For 6 crystals of space group P6_3mc, the formation energy, lattice parameter a and minimum direct gap were computed at the vdW-DF-cx level with SIESTA 5.4.2. The results are collected in the table.

| crystal | formation energy (eV/atom) | a (Å) | minimum direct gap (eV) |
|---|---|---|---|
| ZrSiC2 | -0.0219 | 3.31 | 0.86 |
| HfSiC2 | -0.0662 | 3.31 | 1.04 |
| TiSiC2 | -0.1237 | 3.19 | 1.21 |
| WTeSe | -0.2210 | 3.42 | 1.32 |
| MoTeSe | -0.4143 | 3.43 | 1.23 |
| WSeS | -0.7622 | 3.23 | 1.73 |

The largest minimum direct gap in the table is found for WSeS (1.73 eV), the smallest for ZrSiC2 (0.86 eV). The formation energy is mostly lower where the minimum direct gap is larger. Against this trend, the formation energy of WTeSe (-0.2210 eV/atom) is higher than that of MoTeSe (-0.4143 eV/atom), even though the minimum direct gap of WTeSe (1.32 eV) is larger than that of MoTeSe (1.23 eV). The 3 crystals that contain selenium have a mean minimum direct gap of 1.43 eV, the others one of 1.04 eV. Along TiSiC2 1.21 eV, ZrSiC2 0.86 eV, HfSiC2 1.04 eV, where only one element changes down a group of the periodic table, the minimum direct gap neither rises nor falls consistently.